The table lists the surface energy and mean nearest-neighbour distance of 6 films with (100) faces that contain silicon, calculated with MACE-MPA-0 in MACE 0.3.16.

| crystal | crystal structure | film | surface energy (J/m²) | mean nearest-neighbour distance (Å) |
|---|---|---|---|---|
| HfTiSi2(100) | Pmn2_1 | 7.4 Å | 1.877 | 2.49 |
| NbWSi4(100) | Cmmm | 9.1 Å | 1.840 | 2.57 |
| CoPtSiGe(100) | Pmn2_1 | 7.0 Å | 1.587 | 2.32 |
| Co2NiSi6(100) | I4/mmm | 7.6 Å | 1.472 | 2.30 |
| Ni2SiGe(100) | P2_1 | 13.6 Å | 0.716 | 2.38 |
| SrAuSi3(100) | I4mm | 6.6 Å | 0.674 | 2.63 |

Of all entries, HfTiSi2(100) reaches the highest surface energy (1.877 J/m²), while SrAuSi3(100) shows the lowest (0.674 J/m²). Across these crystals, knowing the mean nearest-neighbour distance tells little about the surface energy.